For 13 crystals of space group Imma that contain oxygen we calculated the formation energy and band gap with PBEsol in VASP 6.6.1, and the table collects those values.

| crystal | formation energy (eV/atom) | band gap (eV) |
|---|---|---|
| LaAlO3 | -3.455 | 3.7 |
| LuAlO3 | -3.374 | 4.5 |
| ScZnAlO4 | -2.822 | 3.3 |
| LaGaO3 | -2.812 | 3.5 |
| LaInO3 | -2.583 | 2.7 |
| RbNbWO6 | -2.492 | 2.8 |
| CdAl2O4 | -2.354 | 2.1 |
| WMoO6 | -2.103 | 0.2 |
| MgIn2O4 | -1.978 | 1.4 |
| BaGe2SnO7 | -1.860 | 0.9 |
| Cd2SiO4 | -1.714 | 0.6 |
| ZnCdSb2O7 | -1.422 | 0.7 |
| WMoS3O | -0.732 | 0.0 |

Among these crystals, LuAlO3 has the largest band gap, 4.5 eV, while WMoS3O has the smallest, 0.0 eV. A crystal with a higher formation energy here usually has a smaller band gap, though it isn't a strict rule. Against the trend, BaGe2SnO7 has a higher formation energy than WMoO6, -1.860 eV/atom against -2.103 eV/atom, and a band gap that is larger, 0.9 eV against 0.2 eV. Now follow one series down a group of the periodic table: LaAlO3 3.7 eV, LaGaO3 3.5 eV, LaInO3 2.7 eV. The band gap goes down at each step. For the band gap, the 4 crystals that contain aluminium give a mean of 3.4 eV, and all the others a mean of 1.4 eV.